### Calculated values of volume per atom, formation energy and density for crystals that contain fluorine

For 13 crystals that contain fluorine, the table gives the volume per atom, formation energy and density. The values come from calculations with SevenNet-0, carried out in SevenNet 0.13.0. The column of mean atomic masses is taken from the formulas rather than computed.

| crystal | structure | volume per atom (Å³) | formation energy (eV/atom) | density (g/cm³) | mean atomic mass (u) |
|---|---|---|---|---|---|
| SrF2 | fluorite | 16.8 | -3.92 | 4.1 | 41.9 |
| Sr2CaMgF8 | I4/mmm | 14.4 | -3.71 | 3.8 | 32.6 |
| Rb4ClF3 | Pm-3m | 28.0 | -2.42 | 3.2 | 54.3 |
| NaIF2 | R-3m | 22.6 | -1.70 | 3.5 | 47.0 |
| TaSb3O8F4 | Fmmm | 15.1 | -1.80 | 5.1 | 46.9 |
| NaSbF6 | Fm-3m | 18.8 | -2.50 | 2.9 | 32.3 |
| Ti2Pb2P3F3 | Pmmm | 17.6 | -1.44 | 6.2 | 66.0 |
| Rb2TeBrF6 | Fm-3m | 24.3 | -2.08 | 3.4 | 49.2 |
| Na3ScF6 | Fm-3m | 15.0 | -3.15 | 2.5 | 22.8 |
| LiHF2 | R-3m | 8.9 | -2.30 | 2.1 | 11.5 |
| MgGa2N2F2 | F-43m | 12.7 | -1.17 | 4.3 | 32.8 |
| Cs2TeBrF6 | Fm-3m | 25.7 | -2.14 | 3.8 | 58.7 |
| NaBiF6 | Fm-3m | 20.1 | -2.11 | 3.6 | 43.2 |

The volume per atom ranges from 8.9 Å³ for LiHF2 to 28.0 Å³ for Rb4ClF3. The volume per atom and the mean atomic mass mostly rise together in this table.

NaIF2 and Ti2Pb2P3F3 form an exception. The volume per atom of NaIF2 (22.6 Å³) is larger than that of Ti2Pb2P3F3 (17.6 Å³). Even so, the mean atomic mass of NaIF2 (47.0 u) is lower than that of Ti2Pb2P3F3 (66.0 u). TaSb3O8F4 and Na3ScF6 have nearly the same volume per atom, 15.1 Å³ and 15.0 Å³. Their mean atomic masses differ clearly, at 46.9 u and 22.8 u.